Computed values: volume per atom and band gap of crystals that contain arsenic

Below are the volume per atom and band gap of 10 crystals that contain arsenic. We calculated them with PW91, using GPAW 26.7.0. Bear in mind that the mean atomic mass is not a computed value. The formula fixes it. As a rule, PW91 underestimates band gaps compared with measurement.

```
crystal    structure  mean atomic mass (u)  volume per atom (Å³)  band gap (eV)
In2SbAs        P-4m2                 106.6                 32.57          0.000
In4SbAsP2      P-4m2                  89.7                 29.28          0.000
In2AsP           R3m                  83.9                 27.81          0.000
Ga2SbAs       Pmc2_1                  84.0                 26.79          0.000
GaIn3AsP3       Pmm2                  72.8                 25.62          0.212
AlGaInAs3       Imm2                  72.7                 25.44          0.276
GaAlAs2        P-4m2                  61.6                 23.70          0.836
GaAlAs2          R3m                  61.6                 23.69          0.662
Ga3As2N       Cmc2_1                  62.2                 19.06          0.397
OsAs2           Pnnm                 113.4                 17.41          0.559
```

Compare the volume per atom with the band gap. In most cases the crystal whose volume per atom is larger has the smaller band gap. GaAlAs2 (P-4m2) and Ga3As2N break the pattern. With 23.70 Å³ against 19.06 Å³, GaAlAs2 (P-4m2) has the larger volume per atom. Its band gap of 0.836 eV is larger than the 0.397 eV of Ga3As2N. Take the averages. The 3 crystals that contain aluminium come to 0.591 eV in band gap, and the rest to 0.167 eV.